Calculated minimum direct gaps of crystals of space group R32

Listed are 6 crystals of space group R32 with their minimum direct gaps, as calculated by r2SCAN in VASP. Relaxation of the structures had been carried out beforehand with PBE. The column of mean atomic mass is derived from the chemical formula alone. These results do not show that every crystal listed can be made. Some of them exist only on paper.

```
crystal	mean atomic mass (u)	minimum direct gap (eV)
SrZrFe2O6	38.65	1.931
Fe6TeSe5	71.46	0.667
SrHfAl2O6	41.61	4.229
LuYAl2O6	41.38	5.971
LuScAl2O6	36.99	4.544
PbGeO3	65.57	1.346
```

- Crystals with a larger minimum direct gap tend to have a lower mean atomic mass, though not without exceptions.
- The tendency does not hold for SrHfAl2O6 compared with SrZrFe2O6. With minimum direct gap values of 4.229 eV and 1.931 eV, their mean atomic masses are 41.61 u and 38.65 u, so the mean atomic mass of SrHfAl2O6 is higher.
- Averaged over the 3 crystals that contain aluminium, the minimum direct gap is 4.915 eV. For the remaining crystals the average is 1.315 eV.
- The largest minimum direct gap in the table is found for LuYAl2O6 (5.971 eV), the smallest for Fe6TeSe5 (0.667 eV).